The table lists the density and Fermi velocity of 10 crystals of two elements, calculated with PBE in GPAW 26.7.0.

```
crystal,structure,density (g/cm³),mean Fermi velocity (×10⁵ m/s)
CsRb,P4/mmm,1.78,4.7
Mg3Pd,Cu3Au type,4.01,9.9
ZrBr2,fluorite,5.49,1.5
TiGe,NiAs type,5.54,3.3
MgPd,P4/mmm,6.73,7.7
FeTe,NiAs type,8.21,2.8
VMo,Cmmm,8.35,5.0
GePb2,fluorite,8.64,7.4
In2Pd,R3m,8.69,7.6
Nb3Ag,Cmmm,8.97,4.3
```

Mg3Pd has the highest Fermi velocity in the table, 9.9 ×10⁵ m/s. The lowest is that of ZrBr2, 1.5 ×10⁵ m/s. The Fermi velocity does not follow the density in any consistent way here. Mean Fermi velocity: 8.4 ×10⁵ m/s for the 3 crystals that contain palladium, 4.1 ×10⁵ m/s for the rest.